# Calculated work function and density of states near the Fermi level for films with (010) faces

The table below gives the work function and density of states near the Fermi level of 6 films with (010) faces, calculated with rev-vdW-DF2 in CP2K 2026.2. Each structure had already been relaxed with PBE, and these calculations were performed on the resulting geometries.

| crystal | crystal structure | film | work function (eV) | DOS within 0.2 eV of the Fermi level (states/eV per atom) |
|---|---|---|---|---|
| TiAl6Mo(010) | C2/m | 5.7 Å | 4.7 | 0.64 |
| HfMo(010) | Cmmm | 14.7 Å | 4.2 | 1.05 |
| TaNb2N3(010) | Amm2 | 7.4 Å | 4.5 | 0.55 |
| TiVSi4(010) | P2/c | 16.9 Å | 4.2 | 0.64 |
| Pt2SiGe(010) | Pmc2_1 | 6.1 Å | 4.8 | 0.58 |
| Hf2Ti2CN(010) | Cmmm | 11.4 Å | 3.5 | 0.81 |

Crystals with a higher density of states near the Fermi level tend, on the whole, to have a smaller work function. TiAl6Mo(010) and TaNb2N3(010) illustrate an exception: the density of states near the Fermi level of TiAl6Mo(010) (0.64 states/eV per atom) is higher than that of TaNb2N3(010) (0.55 states/eV per atom), but the work function of TiAl6Mo(010) (4.7 eV) is larger than that of TaNb2N3(010) (4.5 eV). At 4.8 eV, the work function of Pt2SiGe(010) exceeds that of every other entry, and at 3.5 eV, the work function of Hf2Ti2CN(010) is below all the rest.